**Calculated phonon-limited resistivity at 300 K and minimum optical phonon frequency for crystals that contain carbon**

The following data cover 17 crystals that contain carbon. For each, the table gives the phonon-limited resistivity at 300 K and minimum optical phonon frequency, calculated with PBEsol in the unnamed code.

| crystal | resistivity from phonons at 300 K (μΩ cm) | min. optical phonon at Γ (cm⁻¹) |
|---|---|---|
| TaNbC2 (P-3m1) | 31 | 81.9 |
| Zr6C5 (C2/m) | 19 | 185.1 |
| Nb2VCN2 (P-6m2) | 16 | 164.2 |
| Zr2CN (P4/mmm) | 13 | 215.8 |
| Ti2InC (P6_3/mmc) | 12 | 67.5 |
| VMoSiC (P3m1) | 53 | 210.1 |
| Ta2VCN2 (Amm2) | 22 | 176.0 |
| Hf3TaC4 (Pm-3m) | 14 | 153.2 |
| NbW2CN2 (P-6m2) | 15 | 142.5 |
| HfTaNbC3 (Imm2) | 18 | 141.4 |
| Ti2AsC (R-3m) | 68 | 172.6 |
| Zr2HfCN2 (P-3m1) | 14 | 114.6 |
| TiNb2C3 (P-3m1) | 18 | 134.7 |
| WMoC (Pmn2_1) | 20 | 122.4 |
| NbW2CN2 (Amm2) | 26 | 131.5 |
| Ti3InC (Pm-3m) | 40 | 168.6 |
| TaSiC2 (R-3m) | 17 | 159.8 |

Knowing the phonon-limited resistivity at 300 K of a crystal here tells one little about its minimum optical phonon frequency. Among these crystals the phonon-limited resistivity at 300 K is highest for Ti2AsC and lowest for Ti2InC, with values of 68 μΩ cm and 12 μΩ cm.